Results for crystals that contain gallium: degree of spin polarisation near the Fermi level and maximum atomic spin moment

I've put the degree of spin polarisation near the Fermi level and maximum atomic spin moment of 6 crystals that contain gallium into the table below. The figures come from r2SCAN+rVV10 calculations run in VASP. The mean atomic masses come straight from the chemical formulae rather than from the calculations.

<table>
<tr><th>crystal</th><th>structure</th><th>degree of spin polarisation (%)</th><th>mean atomic mass (u)</th><th>max. spin moment of an atom (μB)</th></tr>
<tr><td>Ga2Fe2Se5</td><td>P-3m1</td><td>98</td><td>72</td><td>3.5</td></tr>
<tr><td>Ga2Fe2O5</td><td>P-3m1</td><td>86</td><td>37</td><td>3.7</td></tr>
<tr><td>Ga2Fe2Te5</td><td>P-3m1</td><td>63</td><td>99</td><td>3.3</td></tr>
<tr><td>GaNi3</td><td>Cu3Au type</td><td>62</td><td>61</td><td>0.3</td></tr>
<tr><td>MnGa</td><td>P4/mmm</td><td>27</td><td>62</td><td>3.0</td></tr>
<tr><td>VGa3</td><td>Pm-3n</td><td>14</td><td>65</td><td>2.5</td></tr>
</table>

Of all the crystals here, Ga2Fe2O5 has the largest maximum atomic spin moment (3.7 μB) and GaNi3 the smallest (0.3 μB). In most cases a higher degree of spin polarisation near the Fermi level goes with a larger maximum atomic spin moment, although there are exceptions. There are exceptions, such as Ga2Fe2Se5 compared with Ga2Fe2O5. The degree of spin polarisation near the Fermi level is higher for Ga2Fe2Se5, at 98 % rather than 86 %, and yet the maximum atomic spin moment is smaller, at 3.5 μB rather than 3.7 μB. Ga2Fe2Te5 and GaNi3 have almost the same degree of spin polarisation near the Fermi level (63 % and 62 %), but their maximum atomic spin moment differs clearly (3.3 μB against 0.3 μB).